## Computed electron affinity and minimum direct gap for films that contain fluorine

For 13 films that contain fluorine, the electron affinity and minimum direct gap have been calculated with HSEsol, using VASP. The results are collected in the table below. The structures used here were relaxed beforehand with PBEsol.

```
crystal             crystal structure                     film  electron affinity (eV)  minimum direct gap (eV)
MgZnNF(11-20)                   P-6m2                    5.3 Å                     2.9                     2.58
NaAgH2F4(010)                    C2/m                    8.8 Å                     2.5                     4.68
Sr2Zn2SbAsF2(100)                   –   8 Å, Sb at the surface                     2.5                     1.22
Ca6Pb4S5F10(11-20)                  –  10 Å, Pb at the surface                     2.5                     3.21
Sr2Zn2BiAsF2(100)                   –   8 Å, Bi at the surface                     2.5                     0.68
SrZnAsF(100)                        –   8 Å, As at the surface                     2.3                     1.73
SrCdF4(11-20)                    R-3m                    7.9 Å                     2.1                     6.33
SnF2(001)                  P2_12_12_1                   12.3 Å                     2.0                     5.07
PbF2(001)                  P2_12_12_1                    4.0 Å                     1.3                     6.47
Ca2SF2(11-20)                       –  10 Å, Ca at the surface                     1.2                     4.01
SrF2(111)                    fluorite                   10.0 Å                     1.1                     8.37
CaF2(010)                           –    7 Å, F at the surface                     1.1                     8.46
Ca2HF3(010)                         –    7 Å, H at the surface                     0.9                     5.66
```

Of the crystals in the table, CaF2(010) has the largest minimum direct gap, at 8.46 eV, and Sr2Zn2BiAsF2(100) the smallest, at 0.68 eV. Where the electron affinity is larger, the minimum direct gap is usually smaller. The comparison of SrCdF4(11-20) with Ca2SF2(11-20) runs against this tendency. Although the electron affinity of SrCdF4(11-20) is larger, at 2.1 eV compared with 1.2 eV, its minimum direct gap of 6.33 eV is larger than the 4.01 eV of Ca2SF2(11-20). The 3 crystals that contain arsenic have a mean minimum direct gap of 1.21 eV, compared with 5.48 eV for the others.